Calculated density of states near the Fermi level and work function for films with (10-10) faces

I calculated the density of states near the Fermi level and work function of 9 films with (10-10) faces with LDA in CP2K, and the results are in the table below. I should mention that the geometries were relaxed with PBEsol before these calculations were done.

```
crystal           crystal structure                    film  DOS within 0.2 eV of the Fermi level (states/eV per atom)  work function (eV)
Ni3Mo2P(10-10)             P6_3/mmc                   4.1 Å                                                        1.2                4.80
CoNi2Si6(10-10)               P-3m1                   6.5 Å                                                        0.5                4.97
CrTe(10-10)               NiAs type                  10.5 Å                                                        0.6                4.66
Fe5Si2Ge3(10-10)                  –  7 Å, Si at the surface                                                        0.7                4.78
ZnNiSn2(10-10)                P-3m1                  14.4 Å                                                        0.4                4.54
NiCu(10-10)                    R-3m                   5.0 Å                                                        1.3                5.08
TiCoSi(10-10)                 P-62m                  15.5 Å                                                        0.9                4.01
MoB2(10-10)                P6_3/mmc                   7.6 Å                                                        0.3                4.83
TiMoN2(10-10)                 P-3m1                   4.9 Å                                                        0.5                4.76
```

Of all the crystals here, NiCu(10-10) has the largest work function (5.08 eV), while TiCoSi(10-10) has the smallest (4.01 eV). I don't see a clear connection between the density of states near the Fermi level and the work function in these results.